Calculated mean nearest-neighbour distance, minimum direct gap and density of crystals of three elements

The table below lists the mean nearest-neighbour distance, minimum direct gap and density of 8 crystals of three elements, calculated with PBEsol+U in SIESTA 5.4.2.

```
crystal	structure	mean nearest-neighbour distance (Å)	minimum direct gap (eV)	density (g/cm³)
MgMoO4	Cmcm	1.8241	3.83	3.86
NaReO4	I4_1/a	1.8672	3.50	5.56
HfSiO4	P2_1/c	1.8298	3.02	7.52
CuReO4	Fd-3m	1.7894	2.47	6.39
KCuO	I4/mmm	2.1118	1.78	3.44
HfSiO4	Cmmm	1.8517	1.69	7.38
RbCuO	I4/mmm	2.1582	1.57	4.34
CaCo2Se4	spinel	2.4925	1.27	5.21
```

At 3.83 eV, MgMoO4 has the largest minimum direct gap in the table, and CaCo2Se4, at 1.27 eV, has the smallest. There is a general tendency for the minimum direct gap to be smaller when the mean nearest-neighbour distance is larger. Compared with CuReO4, NaReO4 has a larger mean nearest-neighbour distance (1.8672 Å versus 1.7894 Å) but a larger minimum direct gap (3.50 eV versus 2.47 eV), contrary to the general pattern. The minimum direct gap of MgMoO4 is 3.83 eV, that of HfSiO4 (Cmmm) is 1.69 eV, even though their mean nearest-neighbour distance is nearly identical (1.8241 Å and 1.8517 Å).